Minimum direct gaps, crystals of space group P3m1 that contain sulfur

The table lists minimum direct gaps for 11 crystals of space group P3m1 that contain sulfur, calculated with r2SCAN+rVV10 in VASP. The input structures are PBE+D3(BJ) relaxed structures. Mean atomic mass is taken from the formula alone.

```
crystal,minimum direct gap (eV),mean atomic mass (u)
TiSn3SeS7,0.502,58.95
WMo3Se2S6,0.949,68.50
ZrHfSeS3,1.337,74.14
Mo2Se3S,1.306,76.81
HfSnSeS3,1.902,78.73
ZrHfSn3Se5S5,1.098,78.73
Ga4Te2SeS,0.519,80.64
ZrSn2Se5S,1.090,83.95
Sn2Se3S,1.204,84.40
Hf5Se4S6,1.289,93.38
W2TeS3,1.160,98.58
```

Minimum direct gap is largest for HfSnSeS3 (1.902 eV) and smallest for TiSn3SeS7 (0.502 eV). Minimum direct gap and mean atomic mass are not clearly related here. For Mo2Se3S and Hf5Se4S6, minimum direct gap nearly matches (1.306 eV vs 1.289 eV), but mean atomic mass does not (76.81 u vs 93.38 u). Crystals that contain hafnium (4 of them) average 1.406 eV in minimum direct gap. The others average 0.961 eV.